## Ionisation energy and mean nearest-neighbour distance of films that contain tellurium

For 10 films that contain tellurium, the ionisation energy and mean nearest-neighbour distance were calculated with PBE using GPAW 26.7.0. The values are given below.

| crystal | crystal structure | film | ionisation energy (eV) | mean nearest-neighbour distance (Å) |
|---|---|---|---|---|
| SrTe(110) | rock salt | 9.5 Å | 4.28 | 3.246 |
| Na2Bi2TeS3(010) | Cm | 10.4 Å | 4.73 | 2.712 |
| GeTe(11-20) | – | 13 Å, Ge at the surface | 4.76 | 2.807 |
| RuTeSe(100) | Pmn2_1 | 9.8 Å | 4.87 | 2.476 |
| CdPbTe2(11-20) | R-3m | 4.5 Å | 4.94 | 2.860 |
| HgTe(110) | zinc blende | 4.7 Å | 5.09 | 2.789 |
| Zn3Te2Se(11-20) | P3m1 | 8.5 Å | 5.37 | 2.529 |
| CdTe(110) | zinc blende | 4.7 Å | 5.40 | 2.774 |
| BeTe(11-20) | wurtzite | 8.0 Å | 5.64 | 2.392 |
| TeO3(100) | Pnma | 13.2 Å | 8.92 | 1.906 |

A larger mean nearest-neighbour distance mostly goes together with a lower ionisation energy in this table. Exceptions exist, such as CdPbTe2(11-20) compared with Na2Bi2TeS3(010). The mean nearest-neighbour distance of CdPbTe2(11-20) (2.860 Å) is larger than that of Na2Bi2TeS3(010) (2.712 Å), but its ionisation energy (4.94 eV) is higher than 4.73 eV. The lowest ionisation energy is obtained for SrTe(110) (4.28 eV) and the highest ionisation energy for TeO3(100) (8.92 eV).